Computed mean nearest-neighbour distance and band gap for crystals of space group Pm that contain oxygen

For 10 crystals of space group Pm that contain oxygen, we calculated the mean nearest-neighbour distance and band gap. The calculations used rev-vdW-DF2 and were carried out in VASP.

| crystal | mean nearest-neighbour distance (Å) | band gap (eV) |
|---|---|---|
| Sn4Te2Se3S2O | 2.60 | 0.00 |
| TaMoO4 | 2.05 | 0.00 |
| CdSn5O6 | 2.19 | 0.00 |
| WMoBr4O4 | 2.06 | 0.92 |
| Cr3WO12 | 1.69 | 1.05 |
| Mg2ZnGe3O6 | 1.94 | 1.18 |
| Au2C2SN2O | 1.46 | 1.62 |
| WSiBi2O8 | 1.80 | 1.67 |
| Cu2C2SN2O | 1.42 | 1.90 |
| Ag2C2SN2O | 1.48 | 1.99 |

There is a clear tendency here. The mean nearest-neighbour distance is usually smaller when the band gap is larger. WMoBr4O4 and TaMoO4 go against this tendency. WMoBr4O4 has the larger band gap, 0.92 eV against 0.00 eV. Yet its mean nearest-neighbour distance is larger, 2.06 Å against 2.05 Å. The mean band gap comes to 1.84 eV for the 3 crystals that contain carbon. It comes to 0.69 eV for all the others. Calculations like these cannot tell whether every one of these crystals can actually be made. Some of them exist only on paper.